# Computed band gaps across crystals that contain tellurium

The table below lists the band gaps of 15 crystals that contain tellurium, calculated with LDA in GPAW with local orbitals. Relaxation of the crystal structures had been carried out with PBEsol beforehand. No calculation is behind the mean atomic mass. It is fixed by the formula.

| crystal | structure | mean atomic mass (u) | band gap (eV) |
|---|---|---|---|
| Li2AlGaTe4 | I-4 | 77.6 | 1.728 |
| MgAg2SiTe4 | I-4 | 97.3 | 0.692 |
| Ge2SnTe2Se | P3m1 | 99.7 | 0.354 |
| Cd4TeSe3 | Cm | 101.8 | 0.205 |
| Cd2TeSe | Cm | 107.8 | 0.304 |
| GaInTe2 | I222 | 109.9 | 0.000 |
| Cd4Te3Se | Cm | 113.9 | 0.317 |
| CdTe | wurtzite | 120.0 | 0.567 |
| GaTlTeSe | P4mm | 120.2 | 0.000 |
| CdSn2Pb3TeSe5 | Cmmm | 124.5 | 0.000 |
| Cs2TeI6 | Fm-3m | 128.3 | 0.948 |
| Pd2PtSnTe4 | P-1 | 129.6 | 0.000 |
| Pd2PtSnTe4 | Pm | 129.6 | 0.000 |
| CdSn2Pb3Te4Se2 | Cmmm | 136.6 | 0.000 |
| PdPtTe2 | P2_1/m | 139.2 | 0.000 |

By and large, band gap decreases as mean atomic mass increases across these crystals. Against the tendency, Cs2TeI6 shows a higher mean atomic mass than Cd4TeSe3 (128.3 u vs. 101.8 u), while its band gap is larger (0.948 eV vs. 0.205 eV). Splitting the table, the 3 crystals that contain platinum average 0.000 eV in band gap, while the remaining ones average 0.426 eV. With a mean atomic mass of 128.3 u for Cs2TeI6 and 129.6 u for Pd2PtSnTe4 (Pm), the two are close in mean atomic mass. Their band gaps, 0.948 eV and 0.000 eV, are not.

Calculations of this kind do not show whether all of these crystals can be made, and some exist only on paper.